The table lists Young's modulus and longitudinal speed of sound for 13 crystals that contain copper, calculated with MACE-MPA-0+D3(BJ) in MACE 0.3.16.

```
crystal       structure  Young's modulus (GPa)  longitudinal speed of sound (km/s)
TlCu7O4            P2/m                     32                               3.533
NbCu3Te3Se          R3m                     57                               3.186
VCu3Se3S            R3m                     66                               3.870
VCu3SeS3            R3m                     76                               4.489
In2CuAuO4          C2/m                     90                               4.402
ScIn2Cu3O6         C2/m                     91                               5.498
ScInCu2O4         P-31m                     94                               5.720
ScIn3Cu4O8         C2/m                     94                               5.381
ScInCu2O4          P2/m                     99                               5.734
GaIn3Cu4O8         C2/m                     99                               5.265
ScGaCu2O4         P-3m1                    114                               5.967
Al2GaInCu4O8       P2/m                    149                               6.324
AlGaCu2O4          Pnnm                    167                               6.589
```

AlGaCu2O4 has the highest longitudinal speed of sound (6.589 km/s), NbCu3Te3Se the lowest (3.186 km/s). The longitudinal speed of sound and the Young's modulus tend to rise together, with some exceptions. ScIn2Cu3O6 and GaIn3Cu4O8 run against this: ScIn2Cu3O6 has the higher longitudinal speed of sound (5.498 km/s against 5.265 km/s), yet its Young's modulus is lower, 91 GPa against 99 GPa. Crystals that contain selenium, 3 in all, show a mean longitudinal speed of sound of 3.848 km/s. For the others the mean is 5.441 km/s.